# Table of band gaps: crystals of space group Cm

Calculated with LDA in CP2K 2026.2: band gaps of 11 crystals of space group Cm. Structures come from an earlier relaxation with PBEsol. No calculation went into the mean atomic mass. It is taken from the formula.

```
crystal	band gap (eV)	mean atomic mass (u)
Sc2SiGeO7	4.363	27.51
GaAl3N4	3.539	25.84
MnCdS2	1.169	57.87
Si9Ge	0.544	32.54
Mg3Hg3Se4S2	0.265	87.89
Ge4SnTe3Se2	0.213	95.00
Zn5Cd5Te8S2	0.185	98.69
GaInSbP	0.000	84.32
GaIn4Sb2As3	0.000	99.73
ZrCu	0.000	77.39
Cs4V2S5	0.000	72.17
```

Mostly, the band gap is smaller in crystals whose mean atomic mass is higher. Against the trend, Ge4SnTe3Se2 has a higher mean atomic mass than Cs4V2S5, 95.00 u against 72.17 u, and a band gap that is larger, 0.213 eV against 0.000 eV. Likewise, Zn5Cd5Te8S2 does not follow the rule when set against GaInSbP. Its mean atomic mass is higher (98.69 u against 84.32 u), but its band gap is larger (0.185 eV against 0.000 eV).